This table holds calculated minimum direct gap and mean nearest-neighbour distance of 8 films that contain selenium. Method: PBEsol, program: VASP.

| crystal | crystal structure | film | minimum direct gap (eV) | mean nearest-neighbour distance (Å) |
|---|---|---|---|---|
| ZnSe(11-20) | wurtzite | 4.0 Å | 2.765 | 2.3653 |
| Te3Se2O10(001) | – | 9 Å, Se at the surface | 2.529 | 1.8012 |
| Zn2TeSe(11-20) | P3m1 | 6.2 Å | 2.144 | 2.4434 |
| Cd2SeS(11-20) | P3m1 | 8.4 Å | 1.716 | 2.5097 |
| ZnHgSe2(11-20) | P3m1 | 6.2 Å | 1.501 | 2.4537 |
| Ti4SeO7(100) | – | 12 Å, Se at the surface | 1.443 | 1.8820 |
| MgCd2HgSe4(010) | Cm | 8.6 Å | 1.395 | 2.5691 |
| Cd5Te2SeS2(11-20) | R3m | 8.7 Å | 1.371 | 2.5640 |

Crystals with a larger minimum direct gap mostly have a smaller mean nearest-neighbour distance. An exception: Zn2TeSe(11-20) has a larger minimum direct gap than Ti4SeO7(100) (2.144 eV against 1.443 eV), while its mean nearest-neighbour distance is larger (2.4434 Å against 1.8820 Å). Averaged over the 3 crystals that contain cadmium, the minimum direct gap is 1.494 eV. The remaining crystals average 2.076 eV.